### Calculated minimum direct gaps of crystals of space group P3m1 that contain antimony

For 11 crystals of space group P3m1 that contain antimony, we calculated the minimum direct gaps with G0W0@PBE, using VASP 6.6.1, and the results are collected in the table below. The calculations start from structures that had already been relaxed with PBE. The mean atomic mass listed here is fixed by the formula and is therefore not an outcome of the calculations.

\begin{tabular}{lrr}
\hline
crystal & minimum direct gap (eV) & mean atomic mass (u) \\
\hline
B3SbAsP & 2.092 & 43 \\
AlGaSbP & 0.769 & 62 \\
B2SbAs & 1.677 & 55 \\
Al2InSb3 & 1.073 & 89 \\
Al3Sb2As & 1.097 & 67 \\
Na3Li3Sb2 & 1.549 & 42 \\
InAlSb2 & 0.727 & 96 \\
Al2GaSb3 & 0.904 & 81 \\
GaSbN2 & 1.069 & 55 \\
AlGaSbAs & 0.773 & 73 \\
GaAlSb2 & 0.844 & 85 \\
\hline
\end{tabular}

As a rule, though not without exceptions, a larger minimum direct gap goes along with a lower mean atomic mass in this set. The trend does not hold for Al2InSb3 and AlGaSbP. Although the minimum direct gap of Al2InSb3, 1.073 eV, is larger than that of AlGaSbP, 0.769 eV, its mean atomic mass is higher, at 89 u against 62 u. With an almost equal minimum direct gap, 1.073 eV for Al2InSb3 and 1.069 eV for GaSbN2, the two crystals still differ clearly in their mean atomic mass: 89 u against 55 u. Of all the entries, B3SbAsP reaches the largest minimum direct gap, 2.092 eV, whereas InAlSb2 shows the smallest, 0.727 eV.